### The volume per atom, elastic constant C12, elastic constant C11 and formation energy of crystals of three elements

The following table gathers calculated volume per atom, elastic constant C12, elastic constant C11 and formation energy for 6 crystals of three elements. The calculations were performed in SIESTA 5.4.2 at the PBE level.

```
crystal              volume per atom (Å³)  C12 (GPa)  C11 (GPa)  formation energy (eV/atom)
HfMoN2 (P-6m2)                     11.000     168.71     512.20                      −1.119
Ta3P2C (R32)                       14.593     164.03     315.86                      −0.544
HfNF (half-Heusler)                11.631     125.54     478.28                      −2.565
Cu2GeO4 (I-42m)                    12.397     118.81     224.01                      −0.807
GeSnN2 (R3m)                       17.768      57.63     200.59                       0.085
Na3SbSe4 (I-43m)                   27.494      13.72      29.71                      −0.776
```

No crystal in the table exceeds GeSnN2 in formation energy (0.085 eV/atom), and none falls below HfNF (−2.565 eV/atom). In most cases, the crystal with the larger volume per atom of a given pair is also the one with the higher formation energy. Compare HfNF with HfMoN2. With 11.631 Å³ against 11.000 Å³, HfNF has a larger volume per atom, yet its formation energy of −2.565 eV/atom is lower than the −1.119 eV/atom of HfMoN2.